**Table of mean nearest-neighbour distance and work function: films with (001) faces**

This page collects calculated values of mean nearest-neighbour distance and work function for 11 films with (001) faces. All calculations were carried out in VASP 6.6.1 with PBEsol.

```
crystal         crystal structure                     film  mean nearest-neighbour distance (Å)  work function (eV)
LuBi(001)               rock salt                   15.3 Å                                3.025                 4.1
Zr3PbSb2(001)                   –   8 Å, Pb at the surface                                2.906                 3.9
MgCdAg(001)                     –  10 Å, Cd at the surface                                2.835                 3.9
SnAs(001)               rock salt                   17.1 Å                                2.810                 4.4
CoRu3(001)                   C2/m                    9.1 Å                                2.532                 4.9
Cu(001)                       fcc                   14.3 Å                                2.504                 4.7
AlCu3Sn(001)                    –  10 Å, Sn at the surface                                2.471                 4.4
Al7Ni2Rh2(001)                  –   9 Å, Ni at the surface                                2.370                 4.5
NiP2(001)                    C2/c                   14.5 Å                                2.170                 5.0
MnFe3B4(001)                    –   8 Å, Mn at the surface                                1.916                 4.7
VO2(001)                     Pnma                   12.6 Å                                1.802                 4.6
```

Among the crystals listed, LuBi(001) has the largest mean nearest-neighbour distance, at 3.025 Å, while VO2(001) has the smallest, at 1.802 Å. Taken as a whole, the entries with a larger mean nearest-neighbour distance show a smaller work function in most cases. CoRu3(001) and Al7Ni2Rh2(001) run counter to this tendency. CoRu3(001) has the larger mean nearest-neighbour distance of the two, 2.532 Å against 2.370 Å, but a larger work function, 4.9 eV against 4.5 eV.